Listed below are 11 crystals of space group R3m with their density of states near the Fermi level, density and volume per atom, each worked out in SIESTA with PBE.

| crystal | DOS within 0.2 eV of the Fermi level (states/eV per atom) | density (g/cm³) | volume per atom (Å³) |
|---|---|---|---|
| SiSn3 | 0.076 | 4.882 | 32.7 |
| InBSb2 | 0.179 | 5.605 | 27.3 |
| In5As4N | 0.100 | 5.418 | 27.2 |
| Ge2Pb5C3 | 0.254 | 8.191 | 24.7 |
| AlBSb2 | 0.032 | 4.754 | 24.6 |
| Zn2AuPtGe2 | 0.344 | 9.735 | 19.0 |
| NiAgAsCl | 0.615 | 6.234 | 18.4 |
| Zn2NiAuGe2 | 0.375 | 8.467 | 17.4 |
| GaBSbN | 0.129 | 5.691 | 15.8 |
| Al2CuAg | 0.281 | 6.010 | 15.6 |
| Zn4CuO5 | 0.356 | 5.470 | 12.3 |

As a rule of thumb, the density of states near the Fermi level tends to be higher where the density is higher. There are exceptions. Not all crystals follow this pattern. The density is higher for Ge2Pb5C3 (8.191 g/cm³) than for Zn4CuO5 (5.470 g/cm³), whereas the density of states near the Fermi level of Ge2Pb5C3 (0.254 states/eV per atom) is lower than that of Zn4CuO5 (0.356 states/eV per atom). The density of states near the Fermi level ranges from 0.032 states/eV per atom for AlBSb2 up to 0.615 states/eV per atom for NiAgAsCl. The 3 crystals that contain boron have a mean density of states near the Fermi level of 0.113 states/eV per atom. The others average 0.300 states/eV per atom. With density values of 5.418 g/cm³ and 5.470 g/cm³, In5As4N and Zn4CuO5 are hard to tell apart, but their density of states near the Fermi level of 0.100 states/eV per atom and 0.356 states/eV per atom sets them clearly apart.